This file holds band gaps for 10 crystals of space group R32 that contain oxygen. The values come from LDA calculations run in GPAW 26.7.0. The structures used here come from an earlier relaxation with r2SCAN. The column for mean atomic mass is taken from the formula. No calculation was needed for it.

| crystal | band gap (eV) | mean atomic mass (u) |
|---|---|---|
| ZrAl2PbO6 | 2.083 | 44.8 |
| SrHfAl2O6 | 3.688 | 41.6 |
| ScInO3 | 2.798 | 41.6 |
| BaZrAl2O6 | 3.012 | 37.9 |
| CaHfAl2O6 | 3.868 | 36.9 |
| SrAl2SnO6 | 0.717 | 35.6 |
| SrZrAl2O6 | 3.468 | 32.9 |
| ScGaO3 | 3.796 | 32.5 |
| BaAl2B2O7 | 4.553 | 27.1 |
| ScAlO3 | 4.238 | 24.0 |

The table shows a trend. Where the band gap is larger, the mean atomic mass is mostly lower. The trend does not hold for SrHfAl2O6 and SrAl2SnO6. Band gap: 3.688 eV for SrHfAl2O6, 0.717 eV for SrAl2SnO6. Mean atomic mass: 41.6 u for SrHfAl2O6, 35.6 u for SrAl2SnO6. So SrHfAl2O6 has the larger band gap, but its mean atomic mass is higher. CaHfAl2O6 and SrZrAl2O6 also break the trend. Band gap: 3.868 eV for CaHfAl2O6, 3.468 eV for SrZrAl2O6. Mean atomic mass: 36.9 u for CaHfAl2O6, 32.9 u for SrZrAl2O6. So CaHfAl2O6 has the larger band gap but the higher mean atomic mass.